Formation energy and volume per atom of crystals of three elements, calculated values

I calculated the formation energy and volume per atom of 19 crystals of three elements with PBE in VASP. The results are in the table.

```
crystal,structure,formation energy (eV/atom),volume per atom (Å³)
LiAgCl3,R3c,-0.93,21.7
RuPbO4,Cmmm,-0.87,13.0
Pr2Ni17Si9,Fmmm,-0.59,12.6
Nb2CoB2,P4/mnc,-0.58,11.4
ScSbTe3,Cc,-0.52,35.3
La2Co3Si2,P2_1/c,-0.52,18.4
Dy2Ga9Ni3,Cmcm,-0.49,16.2
TiPtGe2,Pmc2_1,-0.45,17.0
NiW2P3,C2/m,-0.42,14.2
TmAl7Fe5,Imm2,-0.40,14.3
YAl4Fe8,I4/mmm,-0.23,13.7
NiPd3Si8,Pmmm,-0.23,15.6
Er4Fe5Co3,P-6m2,-0.16,15.6
InB3P4,R3m,-0.15,15.2
CrBe4Al,P-3m1,-0.12,9.5
Mn3CoTe4,C2/m,-0.08,21.5
Sm2V17C3,R-3m,-0.08,14.4
Ni4Hg3Sn3,P2/m,-0.01,18.5
Cu4SnSb10,R3m,0.16,33.1
```

The formation energy is highest for Cu4SnSb10 (0.16 eV/atom) and lowest for LiAgCl3 (-0.93 eV/atom). I see no clear link between the formation energy and the volume per atom here. Calculated with PBE, volumes are usually slightly larger than measured, so the densities are slightly lower than measured.